### Results for crystals of space group Pnma: density, formation energy and mean nearest-neighbour distance

This table collects calculated values of density, formation energy and mean nearest-neighbour distance for 11 crystals of space group Pnma. The calculations used MACE-MPA-0 as implemented in MACE. The mean atomic mass in the table comes from the chemical formula, not from the calculations.

| crystal | mean atomic mass (u) | density (g/cm³) | formation energy (eV/atom) | mean nearest-neighbour distance (Å) |
|---|---|---|---|---|
| BeAl2O4 | 18.1 | 3.6 | -3.11 | 1.704 |
| ScGaO3 | 32.5 | 5.2 | -2.79 | 2.004 |
| MgSnO3 | 38.2 | 5.6 | -2.17 | 2.058 |
| TiNiSi | 44.9 | 5.6 | -0.85 | 2.405 |
| BiSI | 122.6 | 6.1 | -0.50 | 2.828 |
| MnRhSi | 62.0 | 7.4 | -0.61 | 2.431 |
| PdSi | 67.3 | 7.6 | -0.55 | 2.462 |
| FeMoP | 60.9 | 8.4 | -0.62 | 2.285 |
| PdGe | 89.5 | 9.0 | -0.46 | 2.522 |
| PdSn | 112.6 | 9.4 | -0.53 | 2.695 |
| HfPtSi | 133.9 | 13.7 | -1.11 | 2.564 |

At 2.828 Å, the mean nearest-neighbour distance of BiSI is the largest in the table. At the other end stands BeAl2O4, with 1.704 Å. As a rule, a larger mean nearest-neighbour distance goes with a higher mean atomic mass, though the rule need not hold for every pair.

Compare TiNiSi with FeMoP. The mean nearest-neighbour distance is 2.405 Å for TiNiSi and 2.285 Å for FeMoP. The mean atomic mass, however, is 44.9 u for TiNiSi and 60.9 u for FeMoP, so it is lower for TiNiSi. Consider PdSi 2.462 Å, PdGe 2.522 Å, PdSn 2.695 Å. These crystals differ in a single element from one group, and their mean nearest-neighbour distance grows with every step down the group.